# Point defects in crystals that contain carbon: density of states near the Fermi level and distance to the site's neighbours

This table lists the density of states near the Fermi level and distance to the site's neighbours of 11 point defects in crystals that contain carbon. The values were calculated with r2SCAN+SOC in the unnamed code.

\begin{tabular}{lrrrr}
\hline
crystal & crystal structure & defect & DOS within 0.4 eV of the Fermi level (states/eV per atom) & mean distance to neighbours (Å) \\
\hline
Ti2AlC & P6\_3/mmc & Hf-doped, cell of 32 atoms & 0.362 & 2.202 \\
VSiC2 & P3m1 & 12.5\% Bi & 0.366 & 2.303 \\
Ti3WC4 & R-3m & Hf-doped, cell of 32 atoms & 0.257 & 2.225 \\
Sc2C & CdI2 type & Mg-doped, cell of 27 atoms & 0.670 & 2.335 \\
TaC & rock salt & In-doped, cell of 54 atoms & 0.272 & 2.296 \\
TiC & rock salt & F-doped, cell of 54 atoms & 0.184 & 2.298 \\
Ti10Ga6C & P-31m & 10\% Ta & 0.778 & 2.696 \\
Y8C3N & R-3m & 3.12\% Hf & 0.698 & 2.208 \\
HfC & rock salt & F-doped, cell of 32 atoms & 0.181 & 2.452 \\
Zr3TaC4 & Pm-3m & Nb-doped, cell of 32 atoms & 0.230 & 2.271 \\
YC2 & I4/mmm & La-doped, cell of 24 atoms & 0.261 & 2.725 \\
\hline
\end{tabular}

Ti10Ga6C with 10% Ta has a density of states near the Fermi level of 0.778 states/eV per atom. This is the highest density of states near the Fermi level in the table. F-doped HfC has the lowest density of states near the Fermi level, at 0.181 states/eV per atom. Knowing the density of states near the Fermi level of a crystal in this table does not help much to guess its distance to the site's neighbours. In density of states near the Fermi level, Hf-doped Ti3WC4 and La-doped YC2 are very close, at 0.257 states/eV per atom and 0.261 states/eV per atom. In distance to the site's neighbours, they are far apart, at 2.225 Å and 2.725 Å.